The table below lists the mean nearest-neighbour distance and surface energy of 9 films with (110) faces, as calculated with PET-OMat-S in UPET.

\begin{tabular}{lrrrr}
\hline
crystal & crystal structure & film & mean nearest-neighbour distance (Å) & surface energy (J/m²) \\
\hline
CdTe(110) & zinc blende & 4.6 Å & 2.7875 & 0.16 \\
NiCuSe2S2(110) & P2/m & 11.6 Å & 2.2828 & 0.17 \\
In2Ge2O7(110) & C2/m & 16.0 Å & 1.8428 & 0.80 \\
MnRh2Sn(110) & Heusler & 4.4 Å & 2.6277 & 1.41 \\
Y4TaN5(110) & I4 & 5.3 Å & 2.1775 & 1.45 \\
Al2FeIr(110) & Heusler & 4.1 Å & 2.5592 & 1.89 \\
TaCo2Ag(110) & Heusler & 6.4 Å & 2.5406 & 1.90 \\
Al2CoRu(110) & Heusler & 4.1 Å & 2.5251 & 2.16 \\
TaNbRu2(110) & P4/mmm & 6.5 Å & 2.6621 & 2.36 \\
\hline
\end{tabular}

The values of mean nearest-neighbour distance and surface energy do not appear to be related in any systematic way here. An almost identical mean nearest-neighbour distance, 2.6277 Å for MnRh2Sn(110) and 2.6621 Å for TaNbRu2(110), does not lead to a similar surface energy. The values are 1.41 J/m² and 2.36 J/m².